Calculations with PBEsol, performed in VASP, yield the density of states near the Fermi level and substitution energy of the 15 tin-doped crystals listed below.

```
crystal      crystal structure                      defect  DOS within 0.4 eV of the Fermi level (states/eV per atom)  substitution energy (eV)
Hf2TiN3                 I4/mmm  Sn-doped, cell of 30 atoms                                                      0.353                       6.6
MnCo2Si                Heusler  Sn-doped, cell of 32 atoms                                                      0.402                       1.8
TiAl6Mo                   C2/m  Sn-doped, cell of 24 atoms                                                      0.338                       1.0
Al4Ag                    P-6m2  Sn-doped, cell of 40 atoms                                                      0.384                       0.6
Zn                         fcc  Sn-doped, cell of 27 atoms                                                      0.292                       0.6
Ba2SrPt3Sb3                R32  Sn-doped, cell of 36 atoms                                                      0.556                       0.5
Al4CuPt                   I422  Sn-doped, cell of 24 atoms                                                      0.355                       0.5
Al4CuRu                   R-3m  Sn-doped, cell of 24 atoms                                                      0.386                       0.4
Zr3Nb2Ga3             P6_3/mcm  Sn-doped, cell of 32 atoms                                                      0.620                       0.0
InAgSe2                   R-3m  Sn-doped, cell of 28 atoms                                                      0.353                       0.0
YAl2               cubic Laves  Sn-doped, cell of 24 atoms                                                      0.481                      −0.1
Mg2AlIn                   P2/m  Sn-doped, cell of 32 atoms                                                      0.414                      −0.5
Sc3In               Cu3Au type  Sn-doped, cell of 32 atoms                                                      1.435                      −0.7
Nb3In                    Pm-3n  Sn-doped, cell of 32 atoms                                                      1.277                      −0.8
CuPd                 CsCl type  Sn-doped, cell of 32 atoms                                                      0.650                      −2.0
```

A higher substitution energy goes, as a rule, with a lower density of states near the Fermi level. Of Sn-doped MnCo2Si and Sn-doped InAgSe2, it is Sn-doped MnCo2Si that has the higher substitution energy (1.8 eV, against 0.0 eV for Sn-doped InAgSe2). Its density of states near the Fermi level, however, is higher: 0.402 states/eV per atom against 0.353 states/eV per atom.

The mean density of states near the Fermi level is 0.870 states/eV per atom over the 4 crystals that contain indium and 0.438 states/eV per atom over the remaining ones. The highest density of states near the Fermi level in the table belongs to Sn-doped Sc3In, with 1.435 states/eV per atom, and the lowest to Sn-doped Zn, with 0.292 states/eV per atom. The defect energies are for neutral defects, with atoms exchanged with the pure elements.